The mean nearest-neighbour distance, bulk modulus and Poisson's ratio given here for 7 crystals that contain vanadium are calculated values, obtained with CHGNet 0.3.0 in the chgnet package.

| crystal | mean nearest-neighbour distance (Å) | bulk modulus (GPa) | Poisson's ratio |
|---|---|---|---|
| TaV3O10 (P1) | 1.77 | 63 | 0.262 |
| HfVO4 (Pmn2_1) | 1.94 | 141 | 0.402 |
| Ca2ScVO6 (P2_1/c) | 2.01 | 138 | 0.315 |
| Ca2VSbO6 (P2_1/c) | 2.06 | 131 | 0.313 |
| Ba2VFeO6 (P4/mmm) | 2.12 | 128 | 0.292 |
| TaNbV2O8 (P-4m2) | 2.00 | 133 | 0.433 |
| TiV3O8 (P2/m) | 1.92 | 191 | 0.357 |

Crystals with a higher Poisson's ratio tend to have a higher bulk modulus as well. The tendency is not followed by TaNbV2O8 and TiV3O8. Although the Poisson's ratio of TaNbV2O8 is higher (0.433 against 0.357), its bulk modulus is lower than that of TiV3O8 (133 GPa against 191 GPa). The Poisson's ratio ranges from 0.262 for TaV3O10 to 0.433 for TaNbV2O8.

It cannot be concluded from these calculations that all of the crystals can be made. Some exist only on paper.